For this table we took 7 films that contain tellurium and ran HSEsol calculations in the unnamed plane-wave code to get their minimum direct gap and electron affinity. The structures we used had already been relaxed with PBE, a different method from the one used here.

| crystal | crystal structure | film | minimum direct gap (eV) | electron affinity (eV) |
|---|---|---|---|---|
| HgZnTe2(11-20) | R3m | 11.3 Å | 1.468 | 4.09 |
| CdHgTeSe(11-20) | P3m1 | 6.8 Å | 2.015 | 3.93 |
| InMo3Te3(0001) | P6_3/m | 9.2 Å | 0.452 | 4.38 |
| Li5Ga5Te8S2(11-20) | – | 11 Å, S at the surface | 1.478 | 4.26 |
| LiGaTe2(11-20) | – | 11 Å, Te at the surface | 1.354 | 4.40 |
| Li5Ga5Te8Se2(11-20) | – | 11 Å, Se at the surface | 1.428 | 4.34 |
| SnPb4Te2Se3(11-20) | R3m | 8.9 Å | 1.488 | 3.66 |

On the whole, electron affinity and minimum direct gap pulled in opposite directions here. Where the electron affinity was larger, the minimum direct gap was mostly smaller. Take CdHgTeSe(11-20) and SnPb4Te2Se3(11-20). CdHgTeSe(11-20) had a larger electron affinity (3.93 eV vs. 3.66 eV) but a larger minimum direct gap (2.015 eV vs. 1.488 eV), which went against the trend.